Each of the 17 crystals that contain arsenic below appears with its lattice thermal conductivity at 300 K, shear modulus, transverse speed of sound and Poisson's ratio, computed with PET-MAD-S 1.6 in UPET.

| crystal | lattice thermal conductivity at 300 K (W/(m K)) | shear modulus (GPa) | transverse speed of sound (km/s) | Poisson's ratio |
|---|---|---|---|---|
| CuAsS2 (Pnma) | 3 | 21.14 | 2.2 | 0.2417 |
| In3Sb2As (Imm2) | 11 | 21.43 | 2.0 | 0.3009 |
| In7Sb2As4P (R3m) | 10 | 23.73 | 2.1 | 0.3031 |
| CdSnAsP (I2_12_12_1) | 13 | 24.82 | 2.2 | 0.3113 |
| In5SbAsP3 (R3m) | 12 | 26.02 | 2.3 | 0.3044 |
| Al4Sb3As (Amm2) | 31 | 29.03 | 2.7 | 0.2722 |
| AlInAs2 (R3m) | 24 | 30.87 | 2.6 | 0.2883 |
| Al2SbAs (Pmn2_1) | 33 | 33.47 | 2.9 | 0.2576 |
| Al5Sb2As3 (Imm2) | 31 | 34.57 | 3.0 | 0.2571 |
| Al3In2As3P2 (R3m) | 22 | 35.54 | 2.9 | 0.2726 |
| Al4SbAs3 (Amm2) | 43 | 35.76 | 3.0 | 0.2578 |
| Ga4SbAs3 (P-43m) | 26 | 38.13 | 2.7 | 0.2350 |
| Al2GaAs3 (I-4m2) | 41 | 39.84 | 3.1 | 0.2510 |
| Ga4SbAsP2 (Pmm2) | 26 | 41.13 | 2.9 | 0.2397 |
| Al3AsP2 (I-4m2) | 56 | 45.01 | 4.0 | 0.2494 |
| Mg2AsN3 (Cmc2_1) | 39 | 77.42 | 4.5 | 0.2591 |
| FeAs2 (Pnnm) | 37 | 118.82 | 4.0 | 0.1632 |

On the whole, the lattice thermal conductivity at 300 K follows the transverse speed of sound, with a higher transverse speed of sound usually accompanied by a higher lattice thermal conductivity at 300 K. One case against the tendency: FeAs2, with a higher transverse speed of sound than Al4SbAs3 (4.0 km/s against 3.0 km/s), has a lattice thermal conductivity at 300 K of 37 W/(m K), which is lower than the 43 W/(m K) of Al4SbAs3. Likewise, the pair of Al3In2As3P2 and Al4Sb3As does not follow the pattern, since Al3In2As3P2 has the higher transverse speed of sound (2.9 km/s against 2.7 km/s) while its lattice thermal conductivity at 300 K (22 W/(m K)) is lower than that of Al4Sb3As (31 W/(m K)). At 56 W/(m K), the lattice thermal conductivity at 300 K of Al3AsP2 is the highest in the table, while CuAsS2 has the lowest, 3 W/(m K).